Point defects in crystals that contain manganese: density of states near the Fermi level and maximum atomic spin moment

Calculated with PBEsol in SIESTA: density of states near the Fermi level and maximum atomic spin moment of 9 point defects in crystals that contain manganese. Geometries were taken from PBE relaxations done before these calculations.

```
crystal     crystal structure                                                              defect  DOS within 0.4 eV of the Fermi level (states/eV per atom)  max. spin moment of an atom (μB)
MnTe                NiAs type  Zn-doped, −3% biaxial strain in the (0001) plane, cell of 36 atoms                                                      0.210                              4.09
MnPtSb           half-Heusler                                        Pt vacancy, cell of 23 atoms                                                      0.344                              4.01
Mn2BiSb                 P-6m2                                                              25% Pb                                                      0.561                              3.60
MnCoSb           half-Heusler                                          Ni-doped, cell of 24 atoms                                                      0.601                              3.48
La2MnFeSi2              P-4m2                                        Mn vacancy, cell of 23 atoms                                                      0.923                              2.62
MnCrO4                   Cmmm                                        Cr vacancy, cell of 23 atoms                                                      0.416                              2.33
CsMn2P2                I4/mmm                                                              10% Cu                                                      0.698                              2.26
BaMn2As2               I4/mmm                                          Si-doped, cell of 25 atoms                                                      0.741                              2.12
NbMn2Al               Heusler                                        Nb vacancy, cell of 31 atoms                                                      0.760                              2.09
```

The table shows a tendency: a higher density of states near the Fermi level goes mostly with a smaller maximum atomic spin moment. Ni-doped MnCoSb and the Cr vacancy in MnCrO4 go against this. Ni-doped MnCoSb has the higher density of states near the Fermi level (0.601 states/eV per atom against 0.416 states/eV per atom), yet its maximum atomic spin moment is larger: 3.48 μB against 2.33 μB. Of all entries, the Mn vacancy in La2MnFeSi2 shows the highest density of states near the Fermi level (0.923 states/eV per atom) and Zn-doped MnTe the lowest (0.210 states/eV per atom).